## Computed effective electron mass and band gap across crystals that contain tin

Below are 11 crystals that contain tin with their effective electron mass and band gap, as calculated using the unnamed code with r2SCAN. Structures used here had been relaxed beforehand with rVV10. Mean atomic masses were derived from the formulas, not obtained from the calculations.

| crystal | structure | electron mass (mₑ) | mean atomic mass (u) | band gap (eV) |
|---|---|---|---|---|
| GeSnTeSe | R3m | 0.22 | 99.48 | 0.62 |
| CdSn5S6 | Cmm2 | 0.24 | 74.86 | 0.36 |
| GeSnSb4S8 | R-3m | 0.25 | 66.78 | 0.53 |
| GeSn3O4 | P4mm | 0.30 | 61.59 | 0.89 |
| GeSnS2 | Pmc2_1 | 0.33 | 63.86 | 1.27 |
| GeSnS2 | Pmn2_1 | 0.38 | 63.86 | 1.15 |
| ZrSn3Se8 | P-3m1 | 0.41 | 89.93 | 0.57 |
| HfGe3Sn2O9 | P4mm | 0.49 | 51.85 | 1.81 |
| MgSn3O4 | P4mm | 0.49 | 55.55 | 1.48 |
| ScGeSnSbSe5 | P3m1 | 0.61 | 83.66 | 0.63 |
| CdSn3O4 | P4mm | 1.02 | 66.57 | 0.73 |

As a general tendency, a larger band gap goes with a lower mean atomic mass in this table. One exception: GeSnTeSe has the larger band gap (0.62 eV against 0.36 eV for CdSn5S6), yet its mean atomic mass (99.48 u) is higher than that of CdSn5S6 (74.86 u).

Of all entries, HfGe3Sn2O9 has the largest band gap at 1.81 eV, while CdSn5S6 has the smallest at 0.36 eV. The 4 crystals that contain oxygen have a mean band gap of 1.23 eV. The others average 0.73 eV. Some of these crystals exist only on paper, and calculations like these do not tell which ones can be made.